Crystals that contain tin: mean nearest-neighbour distance and density

Calculated with SCAN in VASP 6.6.1, the mean nearest-neighbour distance and density of 14 crystals that contain tin are listed here. Mean atomic masses come from the formulas, not from the calculations.

| crystal | structure | mean nearest-neighbour distance (Å) | density (g/cm³) | mean atomic mass (u) |
|---|---|---|---|---|
| Sn3N4 | P6_3/m | 2.031 | 5.88 | 58.88 |
| Ag2AuSn | P3m1 | 2.884 | 11.48 | 132.85 |
| SnSiO4 | Pmmm | 1.870 | 5.82 | 35.13 |
| GeSn | P3m1 | 2.606 | 5.50 | 95.67 |
| KInSn | half-Heusler | 3.191 | 4.52 | 90.88 |
| InCuSn | P4mm | 2.879 | 7.97 | 99.03 |
| SiSn | zinc blende | 2.606 | 4.47 | 73.40 |
| InAg9Sn2 | P2 | 2.899 | 9.90 | 110.26 |
| Si4GeSn3 | Cm | 2.482 | 4.41 | 67.64 |
| EuSnN2 | P3m1 | 2.146 | 6.96 | 74.67 |
| SnPb2S3 | I4/mmm | 2.914 | 6.78 | 104.88 |
| Nb3Sn | Pm-3n | 2.720 | 8.94 | 99.36 |
| Si2Sn | P3m1 | 2.437 | 3.95 | 58.29 |
| BaSnN3 | cubic perovskite | 2.303 | 6.43 | 59.61 |

The mean nearest-neighbour distance is largest for KInSn and smallest for SnSiO4. Broadly, mean nearest-neighbour distance rises with mean atomic mass. Ag2AuSn and KInSn go against this tendency. The mean atomic mass of Ag2AuSn is 132.85 u and that of KInSn is 90.88 u, but the mean nearest-neighbour distance of Ag2AuSn, 2.884 Å, is smaller than that of KInSn, 3.191 Å.